Using VASP 6.6.1 with r2SCAN+D3(BJ), I obtained minimum direct gap, energy above the bulk, electron affinity and ionisation energy for 12 single layers. These are listed in the table.

```
crystal     minimum direct gap (eV)  energy above the bulk (J/m²)  electron affinity (eV)  ionisation energy (eV)
MgCd2Cl6                        4.9                         0.190                     3.5                     8.3
BeCl2                           7.0                         0.226                     1.4                     8.0
HfSn3S8                         1.7                         0.289                     5.7                     6.9
LaIO                            4.0                         0.265                     2.9                     6.9
Zr3Hf2S10                       1.6                         0.331                     5.2                     6.8
Zr2Hf3SeS9                      1.4                         0.327                     5.2                     6.5
PtSe2                           1.8                         0.427                     4.4                     5.9
WS2                             2.0                         0.455                     3.9                     5.9
Nb2SeS3Br4                      1.7                         0.258                     4.2                     5.8
Cu2SO4                          2.7                         0.609                     3.0                     5.5
LiHO                            4.7                         0.435                     0.7                     5.4
CaH2O2                          4.5                         0.505                     0.8                     5.2
```

On the whole, a higher energy above the bulk goes with a lower ionisation energy in this table. Zr3Hf2S10 and Nb2SeS3Br4 are an exception. Zr3Hf2S10 has the higher energy above the bulk (0.331 J/m² against 0.258 J/m²). Yet its ionisation energy is higher, at 6.8 eV against 5.8 eV.